The table holds calculated band gaps for 13 crystals of space group P2_1 that contain oxygen. The method was r2SCAN, and the program was VASP 6.6.1. Before these calculations, the structures had been relaxed with PBEsol. The mean atomic mass does not come from the calculations. It is found from the formula alone.

| crystal | band gap (eV) | mean atomic mass (u) |
|---|---|---|
| HfVO4 | 0.203 | 48.9 |
| WMoO6 | 1.591 | 47.0 |
| SnO2 | 2.648 | 50.2 |
| NbAlO4 | 2.986 | 30.6 |
| YNbO4 | 3.027 | 41.0 |
| LuNbO4 | 3.178 | 55.3 |
| ScTaO4 | 3.612 | 48.3 |
| TiSiO4 | 4.614 | 23.3 |
| Ba2SiGeO6 | 4.642 | 47.1 |
| SiGeO4 | 4.873 | 27.5 |
| CaLiSiHO4 | 5.626 | 17.5 |
| AlPO4 | 6.132 | 20.3 |
| AlNO4 | 6.162 | 17.5 |

The band gap ranges from 0.203 eV for HfVO4 to 6.162 eV for AlNO4. Crystals with a higher mean atomic mass mostly have a smaller band gap.

The trend fails for LuNbO4 and WMoO6. Their mean atomic mass values are 55.3 u and 47.0 u. Their band gap values are 3.178 eV and 1.591 eV. The band gap of LuNbO4 is larger, although its mean atomic mass is higher. ScTaO4 and NbAlO4 give a second exception. ScTaO4 has the higher mean atomic mass, 48.3 u against 30.6 u. Yet its band gap is larger, at 3.612 eV against 2.986 eV for NbAlO4. Compare HfVO4 with ScTaO4. The mean atomic mass is almost equal, 48.9 u and 48.3 u. But the band gap is 0.203 eV for HfVO4 and 3.612 eV for ScTaO4. 3 crystals in the table contain aluminium. Their mean band gap is 5.093 eV. The other crystals have a mean band gap of 3.401 eV.